## Films that contain nitrogen compared by surface energy and mean nearest-neighbour distance

We calculate the surface energy and mean nearest-neighbour distance of 13 films that contain nitrogen with PET-OMAD-S, using UPET 0.3.1, and collect the results in the table below.

| crystal | crystal structure | film | surface energy (J/m²) | mean nearest-neighbour distance (Å) |
|---|---|---|---|---|
| Ga3AlN4(11-20) | P3m1 | 6.4 Å | 1.9 | 1.8601 |
| Sc4InN5(100) | I4/m | 10.8 Å | 1.7 | 2.1348 |
| VMoN2(11-20) | P-6m2 | 5.7 Å | 2.2 | 1.9671 |
| Nb3V2N5(010) | Amm2 | 7.1 Å | 3.0 | 2.0660 |
| ZnSiN2(11-20) | R3m | 4.6 Å | 1.5 | 1.7431 |
| MgHfN2(110) | I-42d | 6.9 Å | 1.8 | 2.0068 |
| Ti3CN2(001) | I4/mmm | 6.4 Å | 1.3 | 2.0737 |
| MgSc2N(10-10) | P6_3/mmc | 13.9 Å | 1.3 | 2.3976 |
| Sc2GaN3(10-10) | P-3m1 | 5.5 Å | 2.1 | 1.9514 |
| Ti2VMoN2(100) | Imm2 | 8.0 Å | 2.0 | 1.9736 |
| Hf5CN4(110) | I4/m | 15.3 Å | 2.2 | 2.1859 |
| Hf2CN(010) | Pmmn | 9.2 Å | 1.7 | 2.2053 |
| RuMoN2(11-20) | P6_3/mmc | 4.3 Å | 2.2 | 2.0200 |

No consistent trend links the surface energy to the mean nearest-neighbour distance among the crystals listed.